Young's modulus and volume per atom of crystals that contain silicon: calculated values

The table below lists the Young's modulus and volume per atom of 13 crystals that contain silicon. All values were calculated with PBE in GPAW.

```
crystal           Young's modulus (GPa)  volume per atom (Å³)
FeSi2 (P4/mmm)                   297.54                 12.63
Be2SiGeAs4 (I-4)                 130.62                 19.88
SiGe (Pmm2)                      133.01                 22.09
WSi2 (P6_222)                    362.22                 13.65
Hf5SiN8 (F-43m)                  278.48                 12.62
TiSi (rock salt)                  62.60                 16.54
MoSiGe (Cmcm)                    362.09                 14.47
CrSi2 (P6_422)                   376.14                 11.94
Si4GeSn (I-4m2)                  121.11                 23.29
ZrSi (rock salt)                 122.35                 19.64
Si3Sn (Fmm2)                      91.43                 25.24
Si3C (Fmm2)                      165.22                 15.73
Mg4SiSn (P4/mmm)                  79.22                 23.75
```

Among the crystals in the table, CrSi2 has the highest Young's modulus, at 376.14 GPa, and TiSi has the lowest Young's modulus, at 62.60 GPa. A larger volume per atom is, for the most part, accompanied by a lower Young's modulus. A counterexample is provided by SiGe and TiSi. With a volume per atom of 22.09 Å³, SiGe exceeds the 16.54 Å³ of TiSi in this respect, yet its Young's modulus is higher: 133.01 GPa, as opposed to 62.60 GPa for TiSi. Among the crystals in the table, 3 contain tin. Their mean Young's modulus is 97.25 GPa, compared with 229.03 GPa for the remainder.